Elemental crystals and their calculated density, elastic constant C12, elastic constant C11 and elastic constant C13

The following table contains density, elastic constant C12, elastic constant C11 and elastic constant C13 for 6 elemental crystals. The values were calculated with SevenNet at the SevenNet-0 level.

| crystal | structure | density (g/cm³) | C12 (GPa) | C11 (GPa) | C13 (GPa) |
|---|---|---|---|---|---|
| Al | P6_3/mmc | 2.72 | 64.9 | 113.03 | 63.6 |
| Au | I4/mmm | 17.79 | 124.9 | 109.89 | 126.0 |
| Al | hcp | 2.72 | 64.9 | 113.09 | 62.0 |
| Co | hcp | 9.08 | 62.4 | 162.03 | 8.8 |
| Ni | hcp | 9.03 | 174.2 | 344.22 | 130.4 |
| Fe | hcp | 9.04 | 163.6 | 250.99 | 105.0 |

- The elastic constant C12 is mostly higher where the elastic constant C13 is higher.
- This tendency is not followed by Au and Fe. Although Au has the higher elastic constant C13 (126.0 GPa against 105.0 GPa), its elastic constant C12 is lower (124.9 GPa against 163.6 GPa).
- The elastic constant C13 ranges from 8.8 GPa for Co to 130.4 GPa for Ni.